### Young's modulus, density and elastic constant C33 for a set of crystals of two elements

Below are the Young's modulus, density and elastic constant C33 of 6 crystals of two elements. All values come from calculations with PET-OMat-S in UPET.

```json
[
  {"crystal": "BaSi2", "structure": "P-3m1", "Young's modulus (GPa)": 74, "density (g/cm³)": 4.160, "C33 (GPa)": 58.1},
  {"crystal": "AlAg", "structure": "NiAs type", "Young's modulus (GPa)": 74, "density (g/cm³)": 6.637, "C33 (GPa)": 175.2},
  {"crystal": "Fe4Pt", "structure": "I4/mmm", "Young's modulus (GPa)": 161, "density (g/cm³)": 10.977, "C33 (GPa)": 203.2},
  {"crystal": "WB2", "structure": "P6/mmm", "Young's modulus (GPa)": 298, "density (g/cm³)": 12.756, "C33 (GPa)": 267.6},
  {"crystal": "Ta6Al7", "structure": "R-3m", "Young's modulus (GPa)": 216, "density (g/cm³)": 9.979, "C33 (GPa)": 291.6},
  {"crystal": "Co3Cu", "structure": "P-3m1", "Young's modulus (GPa)": 200, "density (g/cm³)": 9.025, "C33 (GPa)": 310.2}
]
```

No crystal in the table has a density above that of WB2, which is 12.756 g/cm³, and none has one below that of BaSi2, which is 4.160 g/cm³. As a tendency, a higher Young's modulus goes with a higher density. A few crystals may depart from it. An exception can be seen in Ta6Al7 and Fe4Pt. With a Young's modulus of 216 GPa against 161 GPa, Ta6Al7 has the higher Young's modulus, and still its density is lower: 9.979 g/cm³ against 10.977 g/cm³ for Fe4Pt.